The minimum direct gap, electron affinity and mean nearest-neighbour distance of films that contain potassium

The table below holds the minimum direct gap, electron affinity and mean nearest-neighbour distance of 13 films that contain potassium, obtained from PBEsol calculations performed in Quantum ESPRESSO.

```
crystal        crystal structure                     film  minimum direct gap (eV)  electron affinity (eV)  mean nearest-neighbour distance (Å)
KTi2AlO6(110)               Amm2                    4.3 Å                      3.3                   3.042                                 1.83
KClO3(010)                     –    8 Å, O at the surface                      5.0                   1.600                                 1.74
KNa2I3(001)                    –  10 Å, Na at the surface                      3.5                   2.682                                 3.28
KCdSb(100)                P4/nmm                    4.8 Å                      0.5                   2.409                                 3.03
RbKCu2O4(010)               Amm2                    7.0 Å                      0.6                   3.618                                 2.02
RbK2Br3(001)                   –   10 Å, K at the surface                      4.3                   1.820                                 3.31
CsKS(110)           half-Heusler                   10.9 Å                      1.9                   1.391                                 3.19
Cs2KI3(001)                    –  10 Å, Cs at the surface                      3.8                   1.057                                 3.50
K2GeF6(10-10)              P-3m1                   14.6 Å                      6.0                   1.385                                 2.03
KYF4(11-20)                 R-3m                    4.0 Å                      6.7                   1.199                                 2.21
KSnAs(10-10)              P6_3mc                    3.6 Å                      0.9                   3.701                                 2.78
KCl(001)               rock salt                    9.3 Å                      5.0                   1.222                                 3.10
KSbO2(001)                  C2/c                    6.9 Å                      1.9                   2.599                                 2.15
```

Crystals with a larger electron affinity tend to have a smaller minimum direct gap. The trend does not hold for KTi2AlO6(110) and KCdSb(100). Although the electron affinity of KTi2AlO6(110) is larger (3.042 eV versus 2.409 eV), its minimum direct gap, 3.3 eV, is larger than that of KCdSb(100), 0.5 eV.

A nearly equal electron affinity does not imply a similar minimum direct gap: CsKS(110) and K2GeF6(10-10) show 1.391 eV and 1.385 eV, but 1.9 eV and 6.0 eV. The mean electron affinity is 2.715 eV among the 4 crystals that contain oxygen and 1.874 eV among the others. With 3.701 eV, KSnAs(10-10) shows the largest electron affinity. Cs2KI3(001) shows the smallest, with 1.057 eV.